## Table of ionisation energy, electron affinity and band gap for films with (110) faces

With PBEsol in GPAW 26.7.0, we calculate the ionisation energy, electron affinity and band gap of 7 films with (110) faces and list them below.

\begin{tabular}{lrrrrr}
\hline
crystal & crystal structure & film & ionisation energy (eV) & electron affinity (eV) & band gap (eV) \\
\hline
HgS(110) & zinc blende & 8.3 Å & 5.57 & 4.842 & 0.73 \\
CdTe(110) & zinc blende & 9.3 Å & 5.27 & 3.831 & 1.44 \\
Ge(110) & diamond & 10.0 Å, H-capped & 4.34 & 3.675 & 0.67 \\
SiGe(110) & zinc blende & 11.7 Å, H-capped & 4.45 & 3.568 & 0.88 \\
MgS(110) & rock salt & 11.0 Å & 5.11 & 3.353 & 1.76 \\
Rb2Se3(110) & Cmc2\_1 & 12.5 Å & 3.95 & 3.027 & 0.92 \\
C(110) & diamond & 18.9 Å, H-capped & 2.94 & 0.958 & 1.99 \\
\hline
\end{tabular}

The electron affinity and the ionisation energy mostly go up together in this table. The tendency fails for Ge(110) against MgS(110): the electron affinity of Ge(110) is larger (3.675 eV versus 3.353 eV), and still its ionisation energy is lower (4.34 eV versus 5.11 eV). We find the highest ionisation energy for HgS(110), at 5.57 eV, and the lowest ionisation energy for C(110), at 2.94 eV.